### Crystals that contain selenium: minimum direct gap and formation energy

The table lists minimum direct gap and formation energy for 8 crystals that contain selenium. All values were calculated with r2SCAN in the unnamed code.

```
crystal	structure	minimum direct gap (eV)	formation energy (eV/atom)
MgZnSe2	R3m	2.241	-1.143
Pb6Te3SeS2	Pmmm	0.325	-0.527
Pb2SeS	P4/mmm	0.557	-0.675
SnPb4TeSe4	R3m	0.532	-0.591
LiNbSe3	R3c	1.043	-0.921
ZnSe	wurtzite	1.918	-0.843
ZnSe	P6_3mc	1.877	-0.846
Pb2TeSe	C2/m	0.873	-0.580
```

Of all crystals in the table, Pb6Te3SeS2 has the highest formation energy, with -0.527 eV/atom. MgZnSe2 has the lowest, with -1.143 eV/atom. In this table, a larger minimum direct gap tends to go with a lower formation energy. The tendency has exceptions. ZnSe (wurtzite) and LiNbSe3 are an example of an exception. Although the minimum direct gap of ZnSe (wurtzite) is larger, at 1.918 eV against 1.043 eV, its formation energy is higher, at -0.843 eV/atom against -0.921 eV/atom. The 4 crystals that contain lead have a mean formation energy of -0.593 eV/atom. The other crystals have a mean formation energy of -0.938 eV/atom.